# Calculated transverse speed of sound and Young's modulus of crystals that contain arsenic

Using optB88-vdW in CP2K, we obtained the transverse speed of sound and Young's modulus of 11 crystals that contain arsenic. The table shows them.

| crystal | structure | transverse speed of sound (km/s) | Young's modulus (GPa) |
|---|---|---|---|
| In2SbAs | R3m | 1.9 | 51.0 |
| TaAs | I4_1md | 2.7 | 226.8 |
| AlInSbAs | P3m1 | 2.3 | 64.4 |
| AuSnAs | C2 | 1.7 | 60.0 |
| GaAs | zinc blende | 2.7 | 92.9 |
| Al3As2P | I-4m2 | 3.7 | 110.5 |
| TaAs | WC type | 2.9 | 256.6 |
| Ag2AsPN4 | I-4 | 3.0 | 150.6 |
| LaSc3As4 | Pm-3m | 3.1 | 121.6 |
| AlIn2Sb2As | I-4m2 | 2.2 | 58.3 |
| CdPbAs2 | I-42d | 1.6 | 44.4 |

The highest Young's modulus in the table belongs to TaAs (WC type) (256.6 GPa). The lowest Young's modulus belongs to CdPbAs2 (44.4 GPa). The Young's modulus largely follows the transverse speed of sound. Crystals with a higher transverse speed of sound mostly show a higher Young's modulus.

Al3As2P and TaAs (I4_1md) go against this trend. The transverse speed of sound of Al3As2P is higher (3.7 km/s against 2.7 km/s). Yet its Young's modulus is lower: 110.5 GPa against 226.8 GPa. On average, the Young's modulus is 57.9 GPa for the 3 crystals that contain indium. For the rest, it is 132.9 GPa.